**Densities of states near the Fermi level of crystals of space group P4/nmm**

This entry holds the densities of states near the Fermi level of 10 crystals of space group P4/nmm, as calculated with LDA in CP2K 2026.2. The crystal structures had been relaxed with PBEsol before these calculations. The mean atomic masses were worked out from the formulas alone.

| crystal | mean atomic mass (u) | DOS within 0.2 eV of the Fermi level (states/eV per atom) |
|---|---|---|
| CaNiGeH | 43 | 0.358 |
| YMnC | 52 | 0.936 |
| KVAs | 55 | 0.854 |
| VMnAs | 60 | 1.075 |
| LaNiPO | 61 | 0.361 |
| LaCuPO | 62 | 0.392 |
| Cu2As | 67 | 0.328 |
| LaCrAsO | 70 | 0.340 |
| YMnGa | 71 | 0.899 |
| ZrCuPb2 | 142 | 0.499 |

In this table I see no clear relation between mean atomic mass and density of states near the Fermi level.